# Lattice parameter a and maximum zone-centre phonon frequency without LO shift of crystals of space group I-42m

For 18 crystals of space group I-42m, the lattice parameter a and maximum zone-centre phonon frequency without LO shift were calculated with MACE-MPA-0+D3(BJ), using MACE. The results are given in the following table.

```
crystal     a (Å)  max. phonon at Γ, no LO shift (cm⁻¹)
TiTa2SnO8    4.98                                759.75
Hf2TiNbO8    5.00                                682.35
YTiAl2O6     5.13                                833.86
CaZrAl2O6    5.16                                794.79
LuYAl2O6     5.17                                812.69
LaTiAl2O6    5.20                                786.93
SrZrAl2O6    5.22                                753.56
YAl2BiO6     5.27                                760.06
SrAl2SnO6    5.30                                731.89
BaZrAl2O6    5.34                                685.59
YTi2AgO6     5.36                                801.47
KYTi2O6      5.39                                800.04
BaTiAl2O6    5.41                                745.59
NaScHf2O6    5.50                                831.51
NaLaZr2O6    5.72                                773.53
BaCaHf2O6    5.75                                787.89
Li2HgSiTe4   6.24                                364.31
CdAg2SiTe4   6.35                                326.16
```

No clear connection between the lattice parameter a and the maximum zone-centre phonon frequency without LO shift is apparent in these data. The highest maximum zone-centre phonon frequency without LO shift in the table is that of YTiAl2O6, at 833.86 cm⁻¹, and the lowest is that of CdAg2SiTe4, at 326.16 cm⁻¹.